### Crystals of two elements: calculated Fermi velocity and density of states near the Fermi level

We used FLEUR with PW91 to calculate the Fermi velocity and density of states near the Fermi level of 8 crystals of two elements, and the table summarizes what came out. Before the calculations, the structures were relaxed with a different method, PBEsol. Unlike the other columns, the mean atomic mass comes straight from the chemical formula and was not calculated.

```
crystal     structure  mean Fermi velocity (×10⁵ m/s)  DOS within 0.2 eV of the Fermi level (states/eV per atom)  mean atomic mass (u)
MoSb          WC type                             5.3                                                       0.47                108.86
TaGe      zinc blende                             3.8                                                       0.82                126.79
Ag3Ru            Cmmm                             4.7                                                       0.74                106.17
AgW3             Cmmm                             5.5                                                       0.60                164.85
TaRe2          I4/mmm                             6.4                                                       0.68                184.46
Fe2P     antifluorite                             3.4                                                       1.06                 47.55
Mg2Zn    antifluorite                             9.2                                                       0.48                 38.00
MnFe3            Pmm2                             3.1                                                       1.11                 55.62
```

The Fermi velocity is highest for Mg2Zn (9.2 ×10⁵ m/s) and lowest for MnFe3 (3.1 ×10⁵ m/s). On the whole, crystals with a higher density of states near the Fermi level tend to have a lower Fermi velocity, although the trend is not without exceptions. TaRe2 and MoSb run against this tendency. Although the density of states near the Fermi level of TaRe2 is higher, 0.68 states/eV per atom as against 0.47 states/eV per atom, its Fermi velocity (6.4 ×10⁵ m/s) is higher than that of MoSb (5.3 ×10⁵ m/s).